## Calculated volume per atom, maximum atomic spin moment and degree of spin polarisation near the Fermi level of crystals that contain manganese

Below are 12 crystals that contain manganese. For each, volume per atom, maximum atomic spin moment and degree of spin polarisation near the Fermi level were calculated with PBE, using VASP 6.6.1.

| crystal | volume per atom (Å³) | max. spin moment of an atom (μB) | degree of spin polarisation (%) |
|---|---|---|---|
| SrCaMn2Bi4 (P4mm) | 28.91 | 3.78 | 26.6 |
| MnCuTe2 (R-3m) | 22.17 | 3.90 | 61.8 |
| MnNiPI (P3m1) | 18.43 | 3.41 | 59.6 |
| LuMnRh2 (Heusler) | 16.37 | 3.77 | 39.2 |
| Mn2ZnAu (P4/mmm) | 15.16 | 3.61 | 43.8 |
| Mn2ZnPd (P4/mmm) | 14.58 | 3.67 | 37.9 |
| MnFe3Pd4 (I4/mmm) | 14.09 | 3.63 | 67.7 |
| Mn2SiGe (P2_1) | 12.25 | 1.17 | 40.7 |
| Mn3Ga (P6_3/mmc) | 11.97 | 1.33 | 47.9 |
| La2MnFeO6 (P4/mmm) | 11.69 | 3.24 | 42.9 |
| MnCoNiSi (F-43m) | 11.38 | 3.21 | 46.6 |
| MnCo3 (Pmmm) | 10.72 | 1.48 | 0.4 |

The volume per atom is largest for SrCaMn2Bi4 (28.91 Å³) and smallest for MnCo3 (10.72 Å³). Crystals with a larger maximum atomic spin moment mostly have a larger volume per atom as well.

Mn2ZnPd does not follow this. Its maximum atomic spin moment is larger than that of MnNiPI, 3.67 μB against 3.41 μB. Yet its volume per atom is smaller: 14.58 Å³ against 18.43 Å³. SrCaMn2Bi4 and LuMnRh2 have nearly the same maximum atomic spin moment, 3.78 μB and 3.77 μB. Their volume per atom differs clearly: 28.91 Å³ against 16.37 Å³. Volumes from PBE are usually slightly too large. So the densities are slightly too low.